Table of work function and surface energy for films with (001) faces

What follows are calculated work function and surface energy for 17 films with (001) faces. I did the calculations in GPAW at the PBEsol level.

```
crystal       crystal structure    film  work function (eV)  surface energy (J/m²)
In(001)                  I4/mmm   9.0 Å               4.057                    0.5
Sr2AuC(001)                Cmcm   7.5 Å               2.958                    0.6
Sr2CuO3(001)               Immm  12.5 Å               2.172                    0.6
Si2C(001)                 Fd-3m   8.1 Å               4.023                    0.9
CuP2(001)                P2_1/c   3.4 Å               5.274                    1.0
OsSbSe(001)              P2_1/c   8.8 Å               4.675                    1.3
Au(001)                  I4/mmm   5.7 Å               4.901                    1.4
Al9Pt2(001)              P2_1/c  13.2 Å               4.413                    1.5
PdP2(001)                  C2/c   7.5 Å               4.973                    1.6
TiAl2(001)             I4_1/amd   6.0 Å               4.378                    1.7
Cu(001)                     fcc   5.4 Å               4.767                    1.8
HfC(001)              rock salt   7.0 Å               3.936                    2.0
NbSi2(001)               I4/mmm   4.1 Å               4.372                    2.1
HfNi(001)                  Cmcm  10.0 Å               4.128                    2.3
Ni(001)                     fcc  12.1 Å               5.073                    2.7
Fe2Co3(001)                C2/m   4.0 Å               4.430                    3.0
Ta2VC3(001)                Immm   9.2 Å               4.049                    3.8
```

As far as I can tell, knowing the surface energy of a crystal in this set tells you little about its work function.